Using UPET 0.3.1 with PET-OMat-S, the Debye temperature, density, Poisson's ratio and shear modulus were calculated for 11 crystals of two elements, and the results are gathered in the table.

| crystal | structure | elastic Debye temperature (K) | density (g/cm³) | Poisson's ratio | shear modulus (GPa) |
|---|---|---|---|---|---|
| NbW4 | C2/m | 340.0 | 16.648 | 0.3166 | 112.4 |
| Ru3W | Pmmm | 436.3 | 14.027 | 0.2857 | 143.5 |
| Hf3As4 | I-43d | 275.1 | 10.268 | 0.3161 | 50.4 |
| Mn3Pd | P-6m2 | 412.8 | 9.166 | -0.2198 | 82.0 |
| TiMo2 | I4/mmm | 356.2 | 8.377 | 0.3572 | 59.7 |
| AgSn3 | I4/mmm | 94.9 | 7.606 | 0.4552 | 5.1 |
| MgCd3 | P-6m2 | 124.9 | 6.738 | 0.4094 | 7.3 |
| Ga4As3 | R-3m | 124.8 | 5.976 | 0.4457 | 6.0 |
| LaB6 | Pm-3m | 770.0 | 4.717 | 0.2136 | 121.8 |
| La2Mg17 | R-3m | 357.8 | 2.438 | 0.2342 | 24.4 |
| Li2S | antifluorite | 587.0 | 1.650 | 0.1822 | 32.7 |

Among these crystals, LaB6 has the highest Debye temperature at 770.0 K, while AgSn3 has the lowest at 94.9 K. Looking down the table, the crystals with a higher Poisson's ratio mostly show a lower Debye temperature. Still, there are departures from the trend, such as TiMo2 and Hf3As4. Here TiMo2 has the higher Poisson's ratio, at 0.3572 against 0.3161, while its Debye temperature is higher, at 356.2 K against 275.1 K.